Below are 11 crystals that contain magnesium. For each one, the table gives longitudinal speed of sound and shear modulus. The values come from PET-OMat-S calculations in UPET.

```
crystal	structure	longitudinal speed of sound (km/s)	shear modulus (GPa)
MgZn3Se4	P-4m2	4.31	23.9
Mg2Cd4Te3S3	P3m1	3.67	14.3
LiMgCo12P8	P-6m2	7.02	98.2
MgCu4SeS4	R3m	4.62	13.3
MgCd5Se4S2	P3m1	3.79	16.0
Mg3Se2S	I-4m2	4.96	16.4
MgCd2Te2S	Imm2	3.56	14.8
Mg2Si2AsP3	C2	6.49	31.3
Mg6AuSb	Amm2	3.74	14.8
CaMgAsCl	Pmm2	4.78	22.9
Mg2GaAgSe4	I-42m	3.97	15.5
```

The highest longitudinal speed of sound in the table belongs to LiMgCo12P8. The lowest belongs to MgCd2Te2S. As a rule, a higher shear modulus comes with a higher longitudinal speed of sound. The rule is not strict. MgCd5Se4S2 and MgCu4SeS4 are one exception. The shear modulus of MgCd5Se4S2 is higher (16.0 GPa against 13.3 GPa). But its longitudinal speed of sound is lower (3.79 km/s against 4.62 km/s). The same happens with MgZn3Se4 and Mg3Se2S. Here MgZn3Se4 has a higher shear modulus of 23.9 GPa, while Mg3Se2S has 16.4 GPa. Still, the longitudinal speed of sound of MgZn3Se4 is lower: 4.31 km/s, compared with 4.96 km/s for Mg3Se2S. Consider the 3 crystals that contain cadmium. On average their longitudinal speed of sound is 3.67 km/s. The remaining crystals average 4.99 km/s.